For 9 crystals that contain tin we calculated the formation energy and volume per atom with r2SCAN in the unnamed plane-wave code, and the table collects those values. The mean atomic mass is set by the formula alone, and the calculations don't enter into it.

| crystal | structure | mean atomic mass (u) | formation energy (eV/atom) | volume per atom (Å³) |
|---|---|---|---|---|
| BaSrZrSnO6 | I4/mmm | 53 | -3.0209 | 14.17 |
| ZnSnSbP | I2_12_12_1 | 84 | -0.1330 | 26.81 |
| Li13Sn5 | P-3m1 | 38 | -0.4414 | 18.00 |
| HfSn3O8 | P-4m2 | 55 | -2.2053 | 11.35 |
| Ti12In2TlSn | P-6m2 | 70 | -0.1912 | 17.96 |
| Hf2TiSnO8 | P2 | 54 | -3.1369 | 13.30 |
| SiGe8Sn | Cm | 73 | 0.0288 | 23.60 |
| Al4SnC2 | R3m | 36 | 0.0485 | 15.37 |
| GeSnS4 | P-42_1m | 53 | -0.1831 | 21.86 |

- So formation energy and volume per atom tend to rise together, and a higher formation energy generally means a larger volume per atom.
- Not every crystal fits, though. Al4SnC2 has a formation energy of 0.0485 eV/atom against -0.1831 eV/atom for GeSnS4, but its volume per atom, at 15.37 Å³, is smaller than the 21.86 Å³ of GeSnS4.
- Take the 3 crystals that contain oxygen. Their mean formation energy is -2.7877 eV/atom. For the remaining crystals it's -0.1452 eV/atom.